## Effective electron mass, volume per atom and band gap across crystals of space group C2/m

The rows hold 7 crystals of space group C2/m. Their effective electron mass, volume per atom and band gap are calculated values, obtained with revPBE+D3(BJ) in CP2K.

```
crystal    electron mass (mₑ)  volume per atom (Å³)  band gap (eV)
Mg3CdF8                   0.6                  12.6          5.175
Li2AlGaO4                 0.5                   8.3          4.843
Al2O3                     0.4                   9.3          4.822
MgSiO3                    0.4                  10.1          4.636
Zn3CdF8                   0.4                  13.0          3.179
As2S3                     0.3                  19.4          0.611
As2Se3                    0.2                  22.0          0.321
```

At the top for effective electron mass stands Mg3CdF8, with 0.6 mₑ. At the bottom stands As2Se3, with 0.2 mₑ. Effective electron mass and band gap go together, as a rule. A larger effective electron mass mostly comes with a larger band gap.